# Calculated values of volume per atom, formation energy and net spin moment per atom across crystals that contain fluorine

The table below collects the volume per atom, formation energy and net spin moment per atom for 10 crystals that contain fluorine. Every value comes from a PBE+U calculation carried out in VASP.

| crystal | structure | volume per atom (Å³) | formation energy (eV/atom) | net moment per atom (μB) |
|---|---|---|---|---|
| Na2MgCoF6 | P4/mmm | 12.7 | -3.01 | 0.00 |
| V4Pb2O9F2 | C2/m | 12.6 | -2.39 | 0.00 |
| Rb4MgCo3F12 | Im-3m | 14.4 | -2.85 | 0.15 |
| Cs2RbNi2F9 | P6_3/mmc | 18.3 | -2.48 | 0.43 |
| Na2ScFeF7 | Imma | 14.2 | -3.37 | 0.00 |
| FeSO4F | C2/c | 12.5 | -1.99 | 0.00 |
| GaNiAgF6 | P-31c | 12.7 | -2.30 | 0.22 |
| SrEu3Br4F4 | P4mm | 22.6 | -3.35 | 1.75 |
| MgFeAgF6 | P321 | 13.3 | -2.70 | 0.56 |
| KGdF4 | Pnma | 15.0 | -3.98 | 1.17 |

Looking at the net spin moment per atom and the volume per atom side by side, the two tend to increase together: a larger net spin moment per atom mostly comes with a larger volume per atom. One departure from this trend is GaNiAgF6: its net spin moment per atom of 0.22 μB is larger than that of Na2ScFeF7 (0.00 μB), yet its volume per atom, 12.7 Å³, is smaller than the 14.2 Å³ of Na2ScFeF7. In addition, the data set shows MgFeAgF6 with a larger net spin moment per atom than Rb4MgCo3F12 (0.56 μB and 0.15 μB, respectively), and MgFeAgF6 still ends up with a smaller volume per atom, 13.3 Å³ as opposed to 14.4 Å³.